## Calculated gap between filled and empty levels and maximum atomic spin moment of point defects in crystals that contain niobium

We calculate the gap between filled and empty levels and maximum atomic spin moment of 8 point defects in crystals that contain niobium with PBE in Quantum ESPRESSO, and the table below gives the results. All structures have already been relaxed with PBEsol, and we use them as they are.

| crystal | crystal structure | defect | gap between filled and empty levels (eV) | max. spin moment of an atom (μB) |
|---|---|---|---|---|
| NbGaO4 | Pmc2_1 | Ga vacancy, cell of 23 atoms | 1.006 | 0.389 |
| Y2TaNbO8 | C2 | H interstitial, cell of 25 atoms | 0.204 | 0.315 |
| LaYNb2O8 | C2 | Mo-doped, cell of 24 atoms | 0.177 | 0.419 |
| Ba4Nb2O9 | P6_3/m | Ba vacancy (site 3 of 3), cell of 29 atoms | 0.083 | 0.227 |
| NaNbO3 | R-3 | Na vacancy, cell of 39 atoms | 0.000 | 0.095 |
| Na2TaNbO6 | R-3 | Na-on-Ta antisite, cell of 40 atoms | 0.000 | 0.377 |
| LiNbO3 | R-3 | Hf-doped, cell of 40 atoms | 0.000 | 0.080 |
| LiNbF6 | R-3 | Li vacancy, cell of 31 atoms | 0.000 | 0.087 |

We see maximum atomic spin moment and gap between filled and empty levels move together in most rows: a crystal with a larger maximum atomic spin moment usually has a larger gap between filled and empty levels. The Na-on-Ta antisite in Na2TaNbO6 and the Ba vacancy in Ba4Nb2O9 go against this tendency: the Na-on-Ta antisite in Na2TaNbO6 has the larger maximum atomic spin moment (0.377 μB against 0.227 μB), yet its gap between filled and empty levels is smaller, 0.000 eV against 0.083 eV.